### Density of states near the Fermi level and work function for films with (110) faces

Calculated density of states near the Fermi level and work function of 11 films with (110) faces are given below. Method: LDA. Program: PySCF 2.15.1. Geometry relaxation was done separately, with PBEsol.

| crystal | crystal structure | film | DOS within 0.2 eV of the Fermi level (states/eV per atom) | work function (eV) |
|---|---|---|---|---|
| Au(110) | – | 9 Å, Au at the surface | 0.317 | 5.4 |
| AlCu(110) | P4/mmm | 11.8 Å | 0.340 | 4.7 |
| SiSn3(110) | I-42d | 11.2 Å | 0.374 | 4.6 |
| AlGa2InCu2(110) | – | 8 Å, In at the surface | 0.435 | 4.7 |
| AlGaCu(110) | – | 8 Å, Al at the surface | 0.481 | 5.0 |
| K5In2Hg8(110) | – | 11 Å, In at the surface | 0.564 | 3.3 |
| In(110) | bcc | 13.2 Å | 0.573 | 4.2 |
| WMo(110) | Cmme | 5.1 Å | 0.998 | 4.7 |
| GdAg(110) | CsCl type | 7.7 Å | 1.123 | 3.5 |
| Nb2RhIr(110) | – | 8 Å, Ir at the surface | 1.126 | 5.0 |
| NbRh(110) | – | 8 Å, Rh at the surface | 1.153 | 4.8 |

Au(110) has the largest work function in the table (5.4 eV), K5In2Hg8(110) the smallest (3.3 eV). The data show no clear dependence of density of states near the Fermi level on work function. The 3 crystals that contain indium have a mean work function of 4.1 eV, the others one of 4.7 eV.